The following table gives the formation energy, minimum optical phonon frequency and effective hole mass of 16 crystals that contain phosphorus, as calculated with rev-vdW-DF2 in VASP.

```
crystal,formation energy (eV/atom),min. optical phonon at Γ (cm⁻¹),hole mass (mₑ)
B3PN2 (Cm),-0.6920,301,0.40
GaBAsP (R3m),-0.1123,99,0.21
AlSiPS (P3m1),-0.5779,93,0.47
AlGePS (P3m1),-0.5213,78,0.39
AlSnPS (P3m1),-0.4436,69,0.32
B2PN (C2/m),-0.2905,44,0.52
Ag2PbPI (P3m1),-0.1454,35,0.33
B3PN2 (R32),-0.6685,26,0.88
GeSnPCl (Pmn2_1),-0.3450,-37,0.46
LiPO3 (R3m),-2.0836,-53,2.36
P2S3 (Pnma),-0.1466,-88,0.64
NaPO3 (R3m),-2.0418,-95,2.22
AgPO3 (R3m),-1.3248,-129,2.63
AlB3PN3 (Imm2),-0.8434,-147,0.56
GaBP2 (P-6m2),0.4642,-207,0.65
LiPO2 (P4mm),-1.4928,-320,0.89
```

The minimum optical phonon frequency was highest for B3PN2 (Cm), at 301 cm⁻¹, and lowest for LiPO2, at −320 cm⁻¹. On the whole, the minimum optical phonon frequency decreased as the effective hole mass increased, so that crystals with a larger effective hole mass mostly had a lower minimum optical phonon frequency.

This did not hold for AlSiPS and Ag2PbPI. The effective hole mass of AlSiPS, 0.47 mₑ, exceeded that of Ag2PbPI, 0.33 mₑ, but the minimum optical phonon frequency of AlSiPS was higher, at 93 cm⁻¹ against 35 cm⁻¹. Separating the 4 crystals that contain oxygen from the others gave a mean minimum optical phonon frequency of −149 cm⁻¹ for the former and 22 cm⁻¹ for the latter. In the series AlSiPS 93 cm⁻¹, AlGePS 78 cm⁻¹, AlSnPS 69 cm⁻¹, where a single element was replaced by the next one down its group, the minimum optical phonon frequency fell at each step. The phonon frequencies were listed in the table, with imaginary frequencies given as negative numbers. Any such frequency meant that the structure was not stable as given.